Calculated values of outward shift of the neighbours, maximum shift of a host atom and defect formation energy are given below for 13 point defects in crystals that contain tantalum. All calculations used SevenNet-0 and were run in SevenNet.

```
crystal     crystal structure                                                                                      defect  mean outward shift of neighbours (Å)  max. shift of a host atom (Å)  defect formation energy (eV)
Li2TaNbO6                  R3                                                         Ta-on-Nb antisite, cell of 40 atoms                                 −0.01                           0.03                         −1.19
Ta3V                     P2/m  V-on-Ta antisite (14-fold site), −0.8% biaxial strain in the (001) plane, cell of 32 atoms                                 −0.04                           0.10                         −0.36
ZrTaC2                   R-3m                                                         Zr-on-Ta antisite, cell of 28 atoms                                  0.04                           0.05                         −0.32
LiTa2AgO6                  R3                                                                Ag vacancy, cell of 39 atoms                                 −0.02                           0.06                         −0.31
Ta3Nb2C5                 C2/m                                                         Ta-on-Nb antisite, cell of 30 atoms                                 −0.02                           0.02                         −0.21
TaWN2                   P-6m2                       W vacancy, −1.2% biaxial strain in the (0001) plane, cell of 35 atoms                                  0.02                           0.39                         −0.04
TaMnAl10                 P312                                                  Al vacancy (site 2 of 5), cell of 35 atoms                                 −0.02                           0.15                          0.88
Ta2WMoC4                 Amm2                                                  Ta vacancy (site 1 of 2), cell of 23 atoms                                  0.08                           0.17                          3.92
Ta3SiC4                 P-43m                                                                Si vacancy, cell of 31 atoms                                  0.49                           0.49                          4.47
Hf3TaNb2C6              P-3m1                                                  Hf vacancy (site 1 of 2), cell of 35 atoms                                  0.07                           0.08                          5.53
MgTaNbO6              P-42_1m                                                                Mg vacancy, cell of 35 atoms                                  0.11                           0.18                          8.28
LuTaSi2O8                 I-4                                                  Si vacancy (site 1 of 2), cell of 23 atoms                                  0.23                           0.27                         12.71
YTaO4                    P2/c                                                                Ta vacancy, cell of 23 atoms                                  0.25                           0.58                         17.14
```

On the whole, crystals with a higher defect formation energy also have a larger outward shift of the neighbours. Compare the Al vacancy in TaMnAl10 with the Zr-on-Ta antisite in ZrTaC2: defect formation energy 0.88 eV against −0.32 eV, outward shift of the neighbours −0.02 Å against 0.04 Å. Here the higher defect formation energy comes with a smaller outward shift of the neighbours, contrary to the tendency. Another exception concerns the Ag vacancy in LiTa2AgO6 and the Ta-on-Nb antisite in Li2TaNbO6. Although the Ag vacancy in LiTa2AgO6 has the higher defect formation energy of the two, −0.31 eV as opposed to −1.19 eV, its outward shift of the neighbours of −0.02 Å is smaller than the −0.01 Å found for the Ta-on-Nb antisite in Li2TaNbO6. Energies are for neutral defects, referenced to the pure elements as the source and sink of atoms.